Table of longitudinal speed of sound and shear modulus: crystals of three elements

The table below lists the longitudinal speed of sound and shear modulus of 17 crystals of three elements, as calculated with PET-OMat-S in UPET 0.3.1.

| crystal | structure | longitudinal speed of sound (km/s) | shear modulus (GPa) |
|---|---|---|---|
| NbMoN2 | P-3m1 | 8.2 | 192.39 |
| V4CN3 | Pm-3m | 9.2 | 156.40 |
| TaNbO4 | Cmmm | 6.8 | 95.10 |
| Fe6CoPt | R-3m | 5.2 | 79.51 |
| TaCo2Mo | Cmmm | 5.2 | 74.57 |
| MgTiO3 | R3c | 8.1 | 74.30 |
| TiWSi4 | Amm2 | 6.0 | 69.96 |
| TaVNi4 | Pmmn | 5.3 | 66.05 |
| TiNbC | P3m1 | 6.3 | 58.45 |
| FeCo2S4 | C2/m | 5.5 | 56.78 |
| Fe2CoNi | Cmmm | 5.2 | 54.29 |
| Si8GeSn3 | P31m | 5.6 | 41.07 |
| YRhAs | I4_1md | 4.5 | 26.68 |
| BaZn3Ga | I4mm | 3.4 | 18.25 |
| MgZn3Te4 | P-43m | 3.6 | 18.13 |
| K3TeF | Pm-3m | 3.6 | 13.16 |
| NiCuPt | half-Heusler | 3.6 | 3.74 |

No crystal in the table exceeds V4CN3 in longitudinal speed of sound, which reaches 9.2 km/s there, and none falls below BaZn3Ga, at 3.4 km/s. Crystals with a higher shear modulus mostly have a higher longitudinal speed of sound as well. Not every pair fits, however. For Fe6CoPt and TiNbC the shear modulus is 79.51 GPa and 58.45 GPa, and the longitudinal speed of sound is 5.2 km/s and 6.3 km/s, so the higher shear modulus here goes with the lower longitudinal speed of sound. If we separate the 3 crystals that contain niobium from the rest, we find a mean longitudinal speed of sound of 7.1 km/s for them and of 5.3 km/s for the others. A similar shear modulus does not mean a similar longitudinal speed of sound. For TaCo2Mo the values are 74.57 GPa and 5.2 km/s, for MgTiO3 they are 74.30 GPa and 8.1 km/s.